This table gives calculated shear modulus, maximum zone-centre phonon frequency without LO shift and elastic constant C44 for 12 crystals of space group I-4. The method is SevenNet-0, and the calculations were done in SevenNet.

| crystal | shear modulus (GPa) | max. phonon at Γ, no LO shift (cm⁻¹) | C44 (GPa) |
|---|---|---|---|
| Cu2SnPbTe4 | 6.55 | 170.8 | 8 |
| Mg2SiSnSb4 | 9.99 | 280.3 | 12 |
| MgAg2SiS4 | 13.60 | 437.2 | 17 |
| Mg2SiSnAs4 | 14.70 | 329.6 | 18 |
| Zn2GeSnAs4 | 14.95 | 215.3 | 19 |
| AlIn4As5 | 19.57 | 286.0 | 22 |
| Mg2SiSnP4 | 25.30 | 405.9 | 31 |
| YV2InO8 | 36.90 | 774.2 | 29 |
| Si9C | 39.30 | 582.0 | 47 |
| Ti2SiGeO8 | 48.95 | 834.2 | 27 |
| Mg2SiSnN4 | 72.70 | 771.1 | 112 |
| HfNbSi2O8 | 86.78 | 796.7 | 78 |

The elastic constant C44 is highest for Mg2SiSnN4, at 112 GPa, and lowest for Cu2SnPbTe4, at 8 GPa. The elastic constant C44 mostly follows the shear modulus. A higher shear modulus usually comes with a higher elastic constant C44. Compare Ti2SiGeO8 with Mg2SiSnP4. With 48.95 GPa against 25.30 GPa, Ti2SiGeO8 has the higher shear modulus. Its elastic constant C44, however, is lower, at 27 GPa against 31 GPa.